In the following table, 16 crystals that contain tantalum are compared by their mean nearest-neighbour distance and density. These values come from calculations with PBE in VASP 6.6.1. It should be said that the mean atomic mass is taken from the formula and not from the calculations.

| crystal | structure | mean nearest-neighbour distance (Å) | density (g/cm³) | mean atomic mass (u) |
|---|---|---|---|---|
| TaNbAs2O10 | P4mm | 1.7357 | 5.178 | 41.7 |
| KTaAl2O6 | P4mm | 2.0012 | 5.212 | 37.0 |
| Sc3TaO7 | C222_1 | 2.0293 | 5.390 | 38.9 |
| TiTaNb2O8 | Pm | 1.9923 | 6.395 | 45.2 |
| Sr2TaAlO6 | Fm-3m | 2.1080 | 6.554 | 47.9 |
| TaSbN2O | Fmmm | 2.0770 | 8.672 | 69.3 |
| TaVMoC2 | R3m | 2.1184 | 10.100 | 70.4 |
| TiTa2Nb2WN6 | P-6 | 2.0759 | 10.643 | 72.0 |
| Hf2Ti2TaN5 | R3m | 2.1932 | 10.937 | 70.4 |
| Ta3Cr2WC6 | P3 | 2.0377 | 11.264 | 75.2 |
| HfTaNb2N4 | P-6m2 | 2.2211 | 11.292 | 75.2 |
| TaB2 | P6_3/mmc | 1.9610 | 11.398 | 67.5 |
| Hf2TaNbC4 | P2/m | 2.2641 | 11.913 | 84.9 |
| TaPd5 | F-43m | 2.7152 | 12.356 | 118.8 |
| Ta3Ga2 | P4/mbm | 2.5770 | 13.525 | 136.5 |
| TaReB | Fmmm | 2.3932 | 16.607 | 126.0 |

Among these crystals, the mean nearest-neighbour distance is largest for TaPd5 (2.7152 Å) and smallest for TaNbAs2O10 (1.7357 Å). The mean nearest-neighbour distance and the mean atomic mass seem to follow each other: in most cases, a crystal with a larger mean nearest-neighbour distance also has a higher mean atomic mass. Sc3TaO7 and TaB2 go against this tendency. Sc3TaO7 has the larger mean nearest-neighbour distance of the two (2.0293 Å against 1.9610 Å), but its mean atomic mass (38.9 u) is lower than that of TaB2 (67.5 u).